### Density, lattice parameter a and maximum zone-centre phonon frequency without LO shift across crystals of the CsCl type

This brief covers 11 crystals of the CsCl type. Their density, lattice parameter a and maximum zone-centre phonon frequency without LO shift, as listed in the table, were calculated with PET-OMat-S in UPET 0.3.1.

\begin{tabular}{lrrr}
\hline
crystal & density (g/cm³) & a (Å) & max. phonon at Γ, no LO shift (cm⁻¹) \\
\hline
TmHg & 12.376 & 3.6737 & 75.53 \\
LaIn & 6.779 & 3.9611 & 93.66 \\
VCu & 7.314 & 2.9622 & 205.72 \\
TmCd & 9.233 & 3.6987 & 105.33 \\
FeNi & 8.307 & 2.8395 & 222.64 \\
HfIn & 11.058 & 3.5315 & 141.56 \\
FePd & 9.531 & 3.0463 & 179.07 \\
FePt & 14.676 & 3.0507 & 174.80 \\
ZrPb & 10.260 & 3.6418 & 134.10 \\
YCd & 6.332 & 3.7515 & 120.11 \\
ZnAg & 8.910 & 3.1843 & 143.91 \\
\hline
\end{tabular}

The maximum zone-centre phonon frequency without LO shift ranges from 75.53 cm⁻¹ for TmHg to 222.64 cm⁻¹ for FeNi. A higher maximum zone-centre phonon frequency without LO shift is, for the most part, accompanied by a smaller lattice parameter a. YCd and TmHg run against this tendency. The maximum zone-centre phonon frequency without LO shift of YCd is higher (120.11 cm⁻¹ against 75.53 cm⁻¹), yet its lattice parameter a is larger (3.7515 Å against 3.6737 Å). Of the crystals listed, 3 contain iron. Their mean maximum zone-centre phonon frequency without LO shift is 192.17 cm⁻¹, while that of the others is 127.49 cm⁻¹.